Crystals that contain aluminium, density, density of states near the Fermi level, c-axis product of resistivity and mean free path and mean nearest-neighbour distance

The table holds the density, density of states near the Fermi level, c-axis product of resistivity and mean free path and mean nearest-neighbour distance of 12 crystals that contain aluminium. All values are my own calculations with PBEsol, run in VASP 6.6.1.

```
crystal    structure  density (g/cm³)  DOS within 0.2 eV of the Fermi level (states/eV per atom)  c-axis product of resistivity and mean free path (×10⁻¹⁶ Ω m²)  mean nearest-neighbour distance (Å)
Al3Cu2Pt      P4/mmm            8.265                                                      0.270                                                            20.2                                 2.60
Al3In         I4/mmm            4.361                                                      0.451                                                             5.1                                 2.93
Al3NiPtIr       P4mm           11.083                                                      0.312                                                            15.3                                 2.55
Ti2AlCu       I4/mmm            5.262                                                      1.163                                                            11.0                                 2.73
AlCoNi          P3m1            7.019                                                      1.069                                                            11.4                                 2.46
Al2Co2Cu         R3m            6.295                                                      0.776                                                            12.0                                 2.47
Al2CuIr         P3m1            9.127                                                      0.402                                                             9.1                                 2.51
CaAl2Si2       P-3m1            2.417                                                      0.147                                                            66.9                                 2.60
Al3NiCuIr       P4mm            8.634                                                      0.233                                                            35.4                                 2.53
Al2CuPt3      P4/mmm           14.013                                                      0.293                                                            26.4                                 2.61
Al2Ni2Ag        R-3m            6.925                                                      0.512                                                            13.6                                 2.49
TaAl3Ru2        P4mm            8.984                                                      0.350                                                            39.7                                 2.57
```

Of all entries, CaAl2Si2 comes out with the largest c-axis product of resistivity and mean free path (66.9 ×10⁻¹⁶ Ω m²), while Al3In has the smallest (5.1 ×10⁻¹⁶ Ω m²). Where the density of states near the Fermi level is higher, the c-axis product of resistivity and mean free path tends to be smaller, with some exceptions. An exception I find is AlCoNi, whose density of states near the Fermi level (1.069 states/eV per atom) is higher than that of Al3In (0.451 states/eV per atom) while its c-axis product of resistivity and mean free path (11.4 ×10⁻¹⁶ Ω m²) is larger than that of Al3In (5.1 ×10⁻¹⁶ Ω m²).